**Table of volume per atom, maximum zone-centre phonon frequency without LO shift and minimum optical phonon frequency for crystals that contain oxygen**

This table covers 17 crystals that contain oxygen. Their volume per atom, maximum zone-centre phonon frequency without LO shift and minimum optical phonon frequency were calculated with SevenNet-l3i5 using SevenNet 0.13.0.

```
crystal	volume per atom (Å³)	max. phonon at Γ, no LO shift (cm⁻¹)	min. optical phonon at Γ (cm⁻¹)
TiPbSeO2 (P4/mmm)	16.7	352.7	-383.8
LaVSO2 (P4/mmm)	15.0	433.2	-163.1
RbTeSeO6 (Imma)	14.6	544.5	58.2
BaZr2SnO6 (Pmm2)	15.4	654.2	32.6
Hf2Pb3O7 (I4/mmm)	15.2	665.1	-97.5
LuGa2InO6 (Cm)	12.5	666.3	81.7
ErTaO4 (I-4m2)	14.8	682.1	21.7
Y2ScAlO6 (R-3)	11.7	687.7	105.1
SiGeSn2O6 (R3)	14.9	708.2	104.3
ScTaPb2O6 (Pmm2)	14.2	708.6	-65.7
SrZr3Pb2O9 (P4/mmm)	14.9	732.7	-129.6
NaScSn2O6 (I-42m)	12.4	752.1	-241.6
MgTa2SnO8 (Amm2)	14.2	855.9	-123.3
Mg2ZrTiO6 (Amm2)	14.0	860.9	-114.9
Hf2TiO6 (C222)	23.3	960.2	48.2
TiSiO4 (Pmma)	20.9	1110.3	-72.6
SrAgCO3F (P-6m2)	15.7	1350.1	-105.4
```

No clear relation between volume per atom and minimum optical phonon frequency appears in this table. A mean minimum optical phonon frequency of −169.2 cm⁻¹ holds for the 4 crystals that contain lead. For the remaining crystals it is −28.4 cm⁻¹. Close in volume per atom at 12.5 Å³ and 12.4 Å³, LuGa2InO6 and NaScSn2O6 stand well apart in minimum optical phonon frequency, at 81.7 cm⁻¹ and −241.6 cm⁻¹.

Imaginary phonon frequencies appear in the table with a negative sign. If one is present, the structure is not stable in the form shown.